We calculated the longitudinal speed of sound and mean nearest-neighbour distance of 16 crystals of two elements with PET-OMAD-S, using UPET. The table collects the results.

| crystal | longitudinal speed of sound (km/s) | mean nearest-neighbour distance (Å) |
|---|---|---|
| MoB2 (P6_3/mmc) | 8.783 | 1.930 |
| CrSi2 (P6_222) | 8.704 | 2.454 |
| GeO2 (Pa-3) | 8.322 | 1.925 |
| NbC (WC type) | 7.302 | 2.257 |
| Si5Ge (C2/m) | 7.177 | 2.354 |
| TiAl (P4/mmm) | 6.942 | 2.797 |
| Cr3W (Fm-3m) | 5.878 | 2.524 |
| CrW (CsCl type) | 5.382 | 2.595 |
| Mg3As2 (C2/m) | 4.962 | 2.662 |
| In2S3 (R-3c) | 4.717 | 2.561 |
| GaRe3 (Pm-3n) | 4.678 | 2.503 |
| CuRe (P4/mmm) | 4.638 | 2.553 |
| BaGe2 (CdI2 type) | 3.782 | 2.817 |
| SrSn (Cmcm) | 3.432 | 3.175 |
| Ba3Si2 (P4_32_12) | 3.315 | 2.974 |
| HgS (P6_3mc) | 3.168 | 2.542 |

- Crystals with a higher longitudinal speed of sound mostly have a smaller mean nearest-neighbour distance.
- Compare TiAl and GaRe3. The longitudinal speed of sound of TiAl is higher, 6.942 km/s against 4.678 km/s, but its mean nearest-neighbour distance is larger: 2.797 Å against 2.503 Å.
- Mg3As2 against HgS is another exception. Mg3As2 has the higher longitudinal speed of sound, 4.962 km/s against 3.168 km/s, yet its mean nearest-neighbour distance is larger: 2.662 Å against 2.542 Å.
- The longitudinal speed of sound ranges from 3.168 km/s for HgS up to 8.783 km/s for MoB2.